### Density and volume per atom in a set of crystals of space group P4/nbm

This table reports calculated density and volume per atom for 8 crystals of space group P4/nbm. The calculations were made with PET-OMat-S in UPET 0.3.1. The mean atomic mass follows directly from the formula and does not depend on the calculations.

<table>
<tr><th>crystal</th><th>density (g/cm³)</th><th>mean atomic mass (u)</th><th>volume per atom (Å³)</th></tr>
<tr><td>HfSiO4</td><td>7.67</td><td>45.10</td><td>9.77</td></tr>
<tr><td>PtSi4</td><td>6.64</td><td>61.48</td><td>15.38</td></tr>
<tr><td>ZrTiS4</td><td>3.73</td><td>44.56</td><td>19.83</td></tr>
<tr><td>MnFeB</td><td>7.58</td><td>40.53</td><td>8.88</td></tr>
<tr><td>SrAlGaSe4</td><td>4.27</td><td>71.46</td><td>27.78</td></tr>
<tr><td>PtBi4</td><td>11.97</td><td>206.20</td><td>28.61</td></tr>
<tr><td>SrAlGaS4</td><td>3.05</td><td>44.65</td><td>24.31</td></tr>
<tr><td>ZrTiO4</td><td>5.21</td><td>33.85</td><td>10.78</td></tr>
</table>

At 28.61 Å³, the volume per atom of PtBi4 is the largest in the set. The smallest volume per atom belongs to MnFeB, with 8.88 Å³. A higher mean atomic mass usually goes together with a larger volume per atom in this table.

The tendency does not hold for HfSiO4 and ZrTiS4. The mean atomic mass is 45.10 u for HfSiO4 and 44.56 u for ZrTiS4, so it is higher for HfSiO4, whereas the volume per atom of HfSiO4 (9.77 Å³) is smaller than that of ZrTiS4 (19.83 Å³). Although the mean atomic mass is almost equal for HfSiO4 (45.10 u) and SrAlGaS4 (44.65 u), the volume per atom is 9.77 Å³ for HfSiO4 and 24.31 Å³ for SrAlGaS4.